Data set: crystals that contain hafnium and their mean nearest-neighbour distance and density

The mean nearest-neighbour distance and density of 8 crystals that contain hafnium are given below. These values come from calculations with HSE06 in VASP. The mean atomic mass is not a calculated result. It follows directly from the chemical formula.

| crystal | structure | mean nearest-neighbour distance (Å) | mean atomic mass (u) | density (g/cm³) |
|---|---|---|---|---|
| Zr2HfTiS6O2 | C2 | 2.19 | 52.8 | 3.954 |
| HfSn3O8 | I-42m | 2.00 | 55.2 | 8.134 |
| HfCdCu2S4 | I-42m | 2.38 | 68.3 | 5.281 |
| Ba2HfSe4 | I4/mmm | 2.78 | 109.9 | 5.892 |
| Ca2HfSe4 | I4/mmm | 2.64 | 82.1 | 4.895 |
| HfSiS4 | I4_1/amd | 2.20 | 55.8 | 4.492 |
| HfSiSe4 | I4_1/amd | 2.34 | 87.1 | 5.955 |
| ZrHf3O8 | I-42m | 2.05 | 62.9 | 9.548 |

Of all the crystals, Ba2HfSe4 has the largest mean nearest-neighbour distance, with 2.78 Å. At the other end stands HfSn3O8, with 2.00 Å. There is a general trend between the mean atomic mass and the mean nearest-neighbour distance. It is not strict, but a higher mean atomic mass mostly means a larger mean nearest-neighbour distance. HfSn3O8 and Zr2HfTiS6O2 run against this tendency. Although HfSn3O8 has the higher mean atomic mass (55.2 u, compared with 52.8 u for Zr2HfTiS6O2), its mean nearest-neighbour distance of 2.00 Å is smaller than the 2.19 Å of Zr2HfTiS6O2.